PBEsol calculations in VASP give the distance to the site's neighbours and change in volume per atom shown below for 14 point defects in crystals that contain selenium.

| crystal | crystal structure | defect | mean distance to neighbours (Å) | change in volume (%) |
|---|---|---|---|---|
| Zn3SeS2 | P3m1 | 25% N | 2.2864 | −4.5 |
| ZrSe2 | P2_1/c | 12.5% Ta | 2.6487 | −2.1 |
| Cu3Se2 | P-42_1m | 12.5% P | 2.3120 | −1.5 |
| ZnSe | wurtzite | 8.33% Cu, +2% biaxial strain in the (0001) plane | 2.4098 | −0.6 |
| Pb8Te4Se3S | C2/m | 25% Bi | 3.1869 | −0.5 |
| Cd4TeSeS2 | P3m1 | Ga-doped, cell of 32 atoms | 2.4565 | −0.3 |
| AlInAg2Se4 | I-4 | Ge-doped, cell of 32 atoms | 2.5123 | 1.0 |
| MgSe2 | P6_3/mmc | Br-doped, cell of 24 atoms | 2.7111 | 1.1 |
| Mg5SeS4 | I-4m2 | 12.5% P | 2.5251 | 1.3 |
| Mg6TeSe3S2 | P3m1 | Cl-doped, cell of 36 atoms | 2.6763 | 1.8 |
| MgZnSe2 | P6_3mc | 12.5% Sb | 2.8012 | 2.1 |
| Cd3Se2S | P3m1 | 25% Sb | 2.8028 | 2.3 |
| NaNbSe2 | P6_3/mmc | 12.5% Ba, +1.2% biaxial strain in the (0001) plane | 3.0822 | 2.3 |
| Cd3Hg3SeS5 | P3m1 | 20% Bi | 2.8973 | 5.7 |

Crystals whose distance to the site's neighbours is larger tend to have a larger change in volume per atom as well. Compared with Cl-doped Mg6TeSe3S2, Pb8Te4Se3S with 25% Bi has a larger distance to the site's neighbours (3.1869 Å, 2.6763 Å) and still a smaller change in volume per atom (−0.5 %, 1.8 %).